Densities of states near the Fermi level of crystals of four elements

Calculated values of densities of states near the Fermi level for 16 crystals of four elements follow. Method: LDA, program: GPAW. Geometry relaxation was done separately, with r2SCAN. The column of mean atomic mass was taken from the formulas, not computed.

```
crystal	DOS within 0.2 eV of the Fermi level (states/eV per atom)	mean atomic mass (u)
TiVNiGe (Pmn2_1)	1.022	57.5
TaCo3Ru3W (P4mm)	0.912	105.6
Ti2VWSi4 (Pmmm)	0.559	55.4
TiTaSiGe (Pmm2)	0.550	82.4
TiTaSiGe (Pmmm)	0.477	82.4
ZrTiW2Si4 (Pmm2)	0.457	77.4
ZrNi2PtSi4 (Pm)	0.401	64.5
Ni2Ru2SiGe3 (Pm)	0.362	70.7
VWSi2Ge2 (P4mm)	0.345	72.7
InCu2Au2Sb (I4mm)	0.313	126.3
CoNiMoSi6 (Imm2)	0.296	42.5
ScP2S4Br (P4/mmm)	0.287	39.4
NiPd2PtSi4 (Pm)	0.282	72.4
PdPtSiGe (Pm)	0.263	100.6
HfIn2CdO6 (P-6m2)	0.105	61.7
AlIn3PN3 (P3m1)	0.086	55.6
```

TiVNiGe has the highest density of states near the Fermi level in the table, 1.022 states/eV per atom, and AlIn3PN3 the lowest, 0.086 states/eV per atom. The density of states near the Fermi level and the mean atomic mass do not follow each other in any clear way here.